**Films that contain germanium compared by ionisation energy, electron affinity and surface energy**

The values below are calculated with PBEsol in SIESTA 5.4.2 and cover the ionisation energy, electron affinity and surface energy of 15 films that contain germanium.

| crystal | crystal structure | film | ionisation energy (eV) | electron affinity (eV) | surface energy (J/m²) |
|---|---|---|---|---|---|
| Si2GeSnC2(11-20) | P3m1 | 5.2 Å | 4.46 | 4.405 | 1.2 |
| Ge7C(11-20) | P3m1 | 9.5 Å | 4.50 | 4.369 | 0.6 |
| GeTe(001) | rock salt | 6.4 Å | 4.69 | 4.199 | 0.5 |
| MgGeN2(100) | Pna2_1 | 13.7 Å | 4.70 | 3.263 | 1.8 |
| Ge3Te2S(010) | Cm | 6.1 Å | 4.72 | 4.196 | 0.5 |
| Ge5Te3S2(010) | Cm | 8.0 Å | 4.75 | 4.020 | 0.4 |
| Ge2TeS(010) | Cm | 6.0 Å | 4.81 | 4.204 | 0.5 |
| Cu2GeSe3(010) | Cc | 17.6 Å | 4.92 | 4.806 | 0.5 |
| Si3Ge2C(100) | Imm2 | 3.6 Å | 4.96 | 4.177 | 1.0 |
| CdGeN2(11-20) | P3m1 | 4.9 Å | 5.25 | 4.980 | 1.0 |
| Si2GeN4(010) | P2_1/m | 7.4 Å | 5.76 | 4.765 | 2.7 |
| Al4GeO8(001) | C2/m | 22.7 Å | 6.73 | 4.745 | 2.0 |
| ZnGeO3(11-20) | R-3 | 10.0 Å | 7.27 | 5.397 | 1.5 |
| SiGeO4(001) | P2_1 | 14.1 Å | 8.00 | 5.110 | 1.6 |
| GeO2(0001) | P3_221 | 9.5 Å | 8.11 | 4.909 | 0.9 |

Crystals with a larger electron affinity tend to have a higher ionisation energy as well, although the trend is not strict. Compared with Ge5Te3S2(010), Si2GeSnC2(11-20) has a larger electron affinity (4.405 eV against 4.020 eV) but a lower ionisation energy (4.46 eV against 4.75 eV), contrary to the trend. The largest electron affinity belongs to ZnGeO3(11-20), with 5.397 eV. At the other end, the electron affinity of MgGeN2(100) is smallest, with 3.263 eV. Although the electron affinity of CdGeN2(11-20) (4.980 eV) is close to that of GeO2(0001) (4.909 eV), the two differ clearly in ionisation energy, with 5.25 eV and 8.11 eV. Separating the 4 crystals that contain oxygen from the rest gives mean values of electron affinity of 5.040 eV and 4.308 eV, respectively.